Data brief: surface energy and band gap of films that contain thallium

The surface energy and band gap of 10 films that contain thallium were computed at the PBEsol level with GPAW. The table below gives the results.

```
crystal          crystal structure    film  surface energy (J/m²)  band gap (eV)
NaTl(001)                    Fd-3m  11.2 Å                    0.4           0.00
ZnTl2GeSe4(100)              I-42m   4.0 Å                    0.3           0.84
TlAuP2(11-20)                  R3m   6.1 Å                    0.3           0.00
TlMo3Se3(0001)              P6_3/m   4.5 Å                    1.0           0.00
GaInTl2Se4(110)               P2/m   6.8 Å                    0.2           1.24
BaTlSiH(11-20)                P3m1   4.5 Å                    0.8           0.22
TlBr(110)                rock salt  13.9 Å                    0.2           2.29
AlInTl2Se4(100)              I-42m  12.0 Å                    0.2           0.73
TlCuSe2(110)                 I-42d   6.2 Å                    0.4           0.26
Li2TlCd(110)                 F-43m   4.8 Å                    0.6           0.00
```

The surface energy mostly fell as the band gap rose across the table. BaTlSiH(11-20) (band gap 0.22 eV, surface energy 0.8 J/m²) and NaTl(001) (band gap 0.00 eV, surface energy 0.4 J/m²) did not fit: the crystal with the larger band gap had the higher surface energy. TlCuSe2(110) and TlAuP2(11-20) did not follow the tendency either. Although TlCuSe2(110) had the larger band gap, 0.26 eV to 0.00 eV, its surface energy of 0.4 J/m² was higher than the 0.3 J/m² found for TlAuP2(11-20).